**Table of volume per atom, formation energy and density of states near the Fermi level for crystals of space group P3m1**

The table below lists the volume per atom, formation energy and density of states near the Fermi level of 9 crystals of space group P3m1, all calculated with PBEsol in VASP 6.6.1.

\begin{tabular}{lrrr}
\hline
crystal & volume per atom (Å³) & formation energy (eV/atom) & DOS within 0.2 eV of the Fermi level (states/eV per atom) \\
\hline
Li2CuN & 10.7 & -0.2169 & 0.1 \\
GaCo3Cu4 & 11.4 & 0.0998 & 0.6 \\
NiIr2SiGe2 & 14.1 & -0.1550 & 0.5 \\
AlIn3PN3 & 16.2 & -0.1905 & 0.1 \\
In2Cu2Ag2Au3 & 16.6 & -0.0643 & 0.3 \\
Ge3Pb2C3 & 16.9 & 0.8512 & 0.3 \\
In2CoAu & 18.6 & 0.2510 & 0.9 \\
Ga2InBi3 & 33.8 & 0.0670 & 0.1 \\
SiSn2Pb5 & 36.5 & 0.3291 & 0.3 \\
\hline
\end{tabular}

The highest formation energy in the table belongs to Ge3Pb2C3 (0.8512 eV/atom), while Li2CuN has the lowest (−0.2169 eV/atom). In general, the volume per atom is larger where the formation energy is higher, with some exceptions. The comparison of GaCo3Cu4 with AlIn3PN3 runs against this pattern. Although GaCo3Cu4 has a higher formation energy (0.0998 eV/atom versus −0.1905 eV/atom), its volume per atom of 11.4 Å³ is smaller than that of AlIn3PN3 (16.2 Å³). Likewise, Ge3Pb2C3 has a higher formation energy than Ga2InBi3 (0.8512 eV/atom and 0.0670 eV/atom, respectively), and yet its volume per atom is smaller, with 16.9 Å³ compared with 33.8 Å³.